Distance to the site's neighbours, change in volume per atom and substitution energy for chlorine-doped crystals

Here is what I got for 13 chlorine-doped crystals. The table lists their distance to the site's neighbours, change in volume per atom and substitution energy, all calculated with SevenNet-l3i5 in SevenNet.

| crystal | crystal structure | defect | mean distance to neighbours (Å) | change in volume (%) | substitution energy (eV) |
|---|---|---|---|---|---|
| Mg4Se3S | R3m | Cl-doped, cell of 32 atoms | 2.662 | -0.4 | -0.351 |
| MgZnSe2 | P3m1 | Cl-doped, cell of 36 atoms | 2.747 | 0.6 | -0.257 |
| PtBiTe | P2_13 | Cl-doped, cell of 24 atoms | 2.864 | -1.0 | 0.457 |
| Hf2CN | P4/mmm | Cl-doped, cell of 32 atoms | 2.473 | 2.7 | 3.096 |
| Mg5ZnO6 | C2/m | Cl-doped, cell of 24 atoms | 2.347 | 6.8 | 5.160 |
| Ga7Te10 | R32 | Cl-doped, cell of 34 atoms | 2.391 | 0.9 | -0.944 |
| CeO2 | fluorite | Cl-doped, cell of 24 atoms | 2.554 | 4.6 | 3.222 |
| MgO | R-3m | Cl-doped, −2.4% biaxial strain in the (111) plane, cell of 32 atoms | 2.280 | 3.2 | 6.353 |
| SrCaIr3O8 | R3m | Cl-doped, cell of 26 atoms | 2.361 | 3.4 | 2.033 |
| KLuS2 | C2/m | Cl-doped, −1.5% biaxial strain in the (10-10) plane, cell of 36 atoms | 2.857 | 0.2 | -0.302 |
| SiSn3O8 | Cmmm | Cl-doped, cell of 24 atoms | 2.416 | 9.3 | 3.152 |
| Mg3ZnO4 | Pmm2 | Cl-doped, cell of 32 atoms | 2.376 | 4.4 | 3.336 |
| GeO2 | P4_2/mnm | Cl-doped, cell of 24 atoms | 2.263 | 7.2 | 3.721 |

Cl-doped SiSn3O8 has the largest change in volume per atom in the table at 9.3 %, and Cl-doped PtBiTe has the smallest change in volume per atom at -1.0 %. In general, the change in volume per atom and the substitution energy go up together here. Where the change in volume per atom is larger, the substitution energy tends to be higher too. I'd point to Cl-doped SiSn3O8 and Cl-doped MgO as one exception. The change in volume per atom is 9.3 % for Cl-doped SiSn3O8 and 3.2 % for Cl-doped MgO, while the substitution energy is 3.152 eV for Cl-doped SiSn3O8 and 6.353 eV for Cl-doped MgO, so the substitution energy of Cl-doped SiSn3O8 is lower despite its larger change in volume per atom. The mean change in volume per atom is 5.6 % among the 7 crystals that contain oxygen, against 0.5 % among those that don't.